Values of mean nearest-neighbour distance and density calculated for crystals that contain platinum

We calculated the mean nearest-neighbour distance and density of 10 crystals that contain platinum with rev-vdW-DF2 in CP2K 2026.2 and list the results below.

| crystal | structure | mean nearest-neighbour distance (Å) | density (g/cm³) |
|---|---|---|---|
| PtRh3 | Cu3Au type | 2.727 | 14.588 |
| GaPt2Bi | Pmmn | 2.639 | 13.560 |
| PtBi2 | Pa-3 | 2.841 | 12.546 |
| PtTe | R-3m | 2.655 | 11.162 |
| PtAs2 | Pa-3 | 2.487 | 10.252 |
| PtSb2 | Pa-3 | 2.733 | 10.167 |
| TaPtSe4 | C2/m | 2.577 | 8.367 |
| NiPtO4 | C2/m | 1.928 | 7.995 |
| PtGe2Se2S4 | P-3m1 | 2.480 | 5.633 |
| Zr2PtSnS8 | C2/m | 2.483 | 4.680 |

- Crystals with a higher density tend to have a larger mean nearest-neighbour distance as well.
- Compared with PtSb2, GaPt2Bi has a higher density (13.560 g/cm³ against 10.167 g/cm³) but a smaller mean nearest-neighbour distance (2.639 Å against 2.733 Å), contrary to the trend.
- The same irregularity appears for PtRh3 relative to PtBi2: a higher density of 14.588 g/cm³, compared with 12.546 g/cm³, goes with a smaller mean nearest-neighbour distance of 2.727 Å, compared with 2.841 Å.
- The mean nearest-neighbour distance increases steadily down the group in PtAs2 2.487 Å, PtSb2 2.733 Å, PtBi2 2.841 Å.
- At the top of the mean nearest-neighbour distance scale stands PtBi2 with 2.841 Å, at the bottom NiPtO4 with 1.928 Å.